Table of minimum direct gaps: crystals of space group P-3m1

The table lists minimum direct gaps for 13 crystals of space group P-3m1, calculated with G0W0@PBE in VASP. All crystal structures had first been relaxed with LDA. The mean atomic mass is not a calculated result. It follows from the formula.

| crystal | minimum direct gap (eV) | mean atomic mass (u) |
|---|---|---|
| K2PdC2 | 2.142 | 42 |
| CaBe2As2 | 2.403 | 42 |
| Cs2PdC2 | 2.427 | 79 |
| ScInCu2O4 | 2.457 | 44 |
| ScGaCu2O4 | 3.075 | 38 |
| MgBe2As2 | 3.202 | 38 |
| ScAlCu2O4 | 3.205 | 33 |
| Ca5ZnO6 | 5.348 | 30 |
| Mg2ZnO3 | 5.639 | 27 |
| La2O3 | 5.727 | 65 |
| LaYO3 | 5.860 | 55 |
| Mg5ZnO6 | 6.051 | 24 |
| Y2O3 | 6.289 | 45 |

Minimum direct gap ranges from 2.142 eV for K2PdC2 to 6.289 eV for Y2O3. The minimum direct gap does not follow the mean atomic mass in any clear way. Replacing one element by its heavier group neighbours lowers the minimum direct gap each time: ScAlCu2O4 3.205 eV, ScGaCu2O4 3.075 eV, ScInCu2O4 2.457 eV. Averaged over the 9 crystals that contain oxygen, the minimum direct gap is 4.850 eV. Over the remaining crystals it is 2.543 eV.